Calculated formation energy and band gap of crystals that contain oxygen

The table below collects the calculated formation energy and band gap of 19 crystals that contain oxygen, obtained with PBEsol in GPAW 26.7.0. Unlike the other columns, the mean atomic mass comes from the formula, not from the calculations.

```
crystal               mean atomic mass (u)  formation energy (eV/atom)  band gap (eV)
ZrNb2Pb3O9 (Cm)                      69.51                     -2.2117          0.000
WSb2O6 (Aea2)                        58.15                     -1.7401          1.068
SiGe2SnO8 (C2/m)                     35.00                     -1.9571          1.828
GeSn3O8 (Cm)                         46.40                     -1.6603          1.257
Ba4HfTi2SnO12 (Amm2)                 56.71                     -3.0231          2.384
HfSi2GeO8 (C2)                       36.27                     -2.5582          4.397
KTlO2 (Fd-3m)                        68.87                     -0.5980          0.000
Ca2ZrSnO6 (Amm2)                     38.61                     -2.7472          3.253
Zn2SnO4 (I-42d)                      44.78                     -1.4561          0.901
BaSc2HfO6 (Pmc2_1)                   50.17                     -3.3680          3.492
TlW6O18 (P6mm)                       63.82                     -2.1366          0.000
HfTiO4 (Pmmm)                        48.39                     -3.2427          1.915
SiGeSb2O (Cc)                        72.05                     -0.3695          0.000
Ag2O (antifluorite)                  77.25                      0.2414          0.000
Cs2O (Pnma)                          93.94                     -0.9948          1.699
KLaZrSnO6 (P-42_1m)                  48.39                     -2.7387          2.911
Sc2ZrPbO6 (I-42m)                    48.43                     -2.8633          2.683
TiSn3O8 (P3m1)                       44.33                     -1.6896          2.373
WGe2SnO8 (Cmm2)                      47.98                     -1.7332          0.000
```

A larger band gap is, for the most part, accompanied by a lower formation energy. One exception is Cs2O: its band gap is larger than that of ZrNb2Pb3O9 (1.699 eV against 0.000 eV), yet its formation energy, -0.9948 eV/atom, is higher than that of ZrNb2Pb3O9, -2.2117 eV/atom.

Splitting the table, the 4 crystals that contain hafnium average -3.0480 eV/atom in formation energy, and the rest -1.6437 eV/atom. At the top of the range in formation energy stands Ag2O with 0.2414 eV/atom, while BaSc2HfO6, with -3.3680 eV/atom, sits at the bottom.

Band gaps from PBEsol usually come out smaller than measured values.